**Crystals of space group P2/m: calculated lattice parameter b, effective electron mass and formation energy**

This table holds the lattice parameter b, effective electron mass and formation energy that I calculated for 10 crystals of space group P2/m. The calculations were done with r2SCAN+D3(BJ) in the unnamed code.

```
crystal    b (Å)  electron mass (mₑ)  formation energy (eV/atom)
HfPtS4     3.594                0.44                     -1.1145
Al4Se3S3   3.561                0.31                     -1.0682
HfPtSe4    3.741                0.34                     -0.9077
In4Se3S3   3.877                0.27                     -0.7284
NaScZn4N4  3.344                0.18                     -0.4950
BiSbSe2S   4.033                0.15                     -0.3830
Bi4Te3S3   4.198                0.29                     -0.3375
Sb4Se3S3   3.952                0.19                     -0.2817
BiSbTe3    4.333                0.12                     -0.1988
As4Te4SeS  3.920                0.11                     -0.0481
```

Of all the crystals, As4Te4SeS has the highest formation energy, at -0.0481 eV/atom, and HfPtS4 has the lowest, at -1.1145 eV/atom. The formation energy and the effective electron mass tend to move in opposite directions: a higher formation energy usually comes with a smaller effective electron mass. This does not hold for Bi4Te3S3 and NaScZn4N4. Although Bi4Te3S3 has the higher formation energy (-0.3375 eV/atom against -0.4950 eV/atom), its effective electron mass of 0.29 mₑ is larger than that of NaScZn4N4, 0.18 mₑ. I also find the tendency broken by Sb4Se3S3 and BiSbSe2S. The formation energy of Sb4Se3S3 is higher, -0.2817 eV/atom compared with -0.3830 eV/atom, but its effective electron mass of 0.19 mₑ is larger than the 0.15 mₑ of BiSbSe2S. Some of these crystals exist only on paper, and calculations like these do not show whether they can all be made.